Calculated electron affinity and minimum direct gap of films with (11-20) faces

In this table, 7 films with (11-20) faces appear with their electron affinity and minimum direct gap. None of the numbers were measured. All were calculated with revPBE in GPAW 26.7.0. The geometries come from an earlier relaxation with LDA.

```json
[
  {"crystal": "BeGeAs2(11-20)", "crystal structure": "R3m", "film": "7.6 Å", "electron affinity (eV)": 4.469, "minimum direct gap (eV)": 0.730},
  {"crystal": "Si3GeSnC3(11-20)", "crystal structure": "P3m1", "film": "6.7 Å", "electron affinity (eV)": 3.953, "minimum direct gap (eV)": 0.614},
  {"crystal": "ZnCdSe2(11-20)", "crystal structure": "R3m", "film": "8.1 Å", "electron affinity (eV)": 3.761, "minimum direct gap (eV)": 1.828},
  {"crystal": "AlGaPN(11-20)", "crystal structure": "P3m1", "film": "8.6 Å", "electron affinity (eV)": 3.455, "minimum direct gap (eV)": 1.360},
  {"crystal": "Al2BiAs(11-20)", "crystal structure": "R3m", "film": "4.2 Å", "electron affinity (eV)": 3.442, "minimum direct gap (eV)": 1.745},
  {"crystal": "CdHgSeS(11-20)", "crystal structure": "P3m1", "film": "4.2 Å", "electron affinity (eV)": 3.414, "minimum direct gap (eV)": 2.110},
  {"crystal": "LiTaO3(11-20)", "crystal structure": "R3c", "film": "10.2 Å", "electron affinity (eV)": 3.377, "minimum direct gap (eV)": 3.392}
]
```

As a tendency, electron affinity drops as minimum direct gap grows. Entries with a larger minimum direct gap generally show a smaller electron affinity. Not every pair follows this. BeGeAs2(11-20) has a larger minimum direct gap than Si3GeSnC3(11-20), 0.730 eV against 0.614 eV, yet its electron affinity is larger: 4.469 eV against 3.953 eV. The largest electron affinity in the table belongs to BeGeAs2(11-20), at 4.469 eV, and the smallest to LiTaO3(11-20), at 3.377 eV.